**Electron affinity, ionisation energy and minimum direct gap across films that contain selenium**

This table lists the electron affinity, ionisation energy and minimum direct gap of 12 films that contain selenium. We calculate all values with PBEsol in CP2K. The calculations start from structures already relaxed with r2SCAN.

| crystal | crystal structure | film | electron affinity (eV) | ionisation energy (eV) | minimum direct gap (eV) |
|---|---|---|---|---|---|
| Cd2SeS(11-20) | R-3m | 3.9 Å | 4.3 | 5.28 | 1.03 |
| Pb6Te5Se(10-10) | P-3m1 | 11.7 Å | 4.1 | 4.58 | 0.46 |
| LuAgSe2(001) | P2_12_12_1 | 13.4 Å | 4.5 | 5.84 | 1.30 |
| ZnSe(10-10) | P6_3mc | 3.5 Å | 3.8 | 5.88 | 2.08 |
| Mg3SnPb2Se6(010) | C2/m | 12.4 Å | 3.5 | 4.29 | 0.74 |
| KSeCN(010) | Pbcm | 6.7 Å | 1.9 | 5.62 | 3.75 |
| SnPb2Se3(11-20) | P-3m1 | 4.3 Å | 3.4 | 4.66 | 1.40 |
| Zn3SeS2(11-20) | P3m1 | 7.7 Å | 3.7 | 5.91 | 2.18 |
| LaCuSeO(100) | P4/nmm | 6.0 Å | 2.3 | 3.26 | 1.00 |
| Zn3TeSeS(100) | Imm2 | 8.1 Å | 3.8 | 5.25 | 1.44 |
| SnPbTeSe(11-20) | R3m | 4.4 Å | 3.6 | 4.65 | 1.33 |
| Zn4SeS3(11-20) | P3m1 | 5.7 Å | 3.6 | 6.16 | 2.58 |

The ionisation energy and the minimum direct gap tend to rise together: a higher ionisation energy usually comes with a larger minimum direct gap. Compare LuAgSe2(001) with Zn3TeSeS(100): LuAgSe2(001) has a higher ionisation energy (5.84 eV against 5.25 eV), and still its minimum direct gap is smaller (1.30 eV against 1.44 eV).